**Hafnium-doped crystals compared by change in volume per atom and distance to the site's neighbours**

The table lists the change in volume per atom and distance to the site's neighbours of 14 hafnium-doped crystals, calculated with PBEsol in VASP.

| crystal | crystal structure | defect | change in volume (%) | mean distance to neighbours (Å) |
|---|---|---|---|---|
| ZrTi3O8 | Pm | Hf-doped, cell of 24 atoms | 2.603 | 2.0032 |
| ZrWN2 | P-6 | Hf-doped, cell of 36 atoms | −0.122 | 2.0931 |
| YNbO4 | P2_1 | Hf-doped, cell of 24 atoms | −2.204 | 2.1505 |
| Y2Sc3N5 | C2/m | Hf-doped, cell of 30 atoms | −0.323 | 2.2387 |
| TaNb3N4 | P-6m2 | Hf-doped, cell of 24 atoms | 0.653 | 2.2425 |
| Nb2AsP | Pc | Hf-doped, cell of 32 atoms | 0.736 | 2.6074 |
| ZnCu | CsCl type | Hf-doped, cell of 32 atoms | 2.624 | 2.6342 |
| NbAs | I4_1md | Hf-doped, cell of 36 atoms | 0.644 | 2.6440 |
| TiAlRu2 | Heusler | Hf-doped, cell of 32 atoms | 1.115 | 2.6579 |
| ZrTi3Si8 | Cm | Hf-doped, cell of 24 atoms | 1.788 | 2.7141 |
| TaRe2 | I4/mmm | Hf-doped, cell of 27 atoms | 1.015 | 2.7716 |
| Ti3Al | P6_3/mmc | Hf-doped, cell of 24 atoms | 1.322 | 2.8798 |
| Ti | hcp | Hf-doped, +1.6% biaxial strain in the (0001) plane, cell of 36 atoms | 0.502 | 2.9299 |
| ZrV2 | cubic Laves | Hf-doped, cell of 24 atoms | −0.209 | 3.0240 |

- The change in volume per atom ranges from −2.204 % for Hf-doped YNbO4 to 2.624 % for Hf-doped ZnCu.
- Here the distance to the site's neighbours does not follow the change in volume per atom in any clear pattern.
- Those that contain titanium, 5 in all, average 1.466 % in change in volume per atom. The remaining crystals average 0.313 %.
- With almost equal change in volume per atom, 2.603 % for Hf-doped ZrTi3O8 and 2.624 % for Hf-doped ZnCu, the two still differ clearly in distance to the site's neighbours, 2.0032 Å against 2.6342 Å.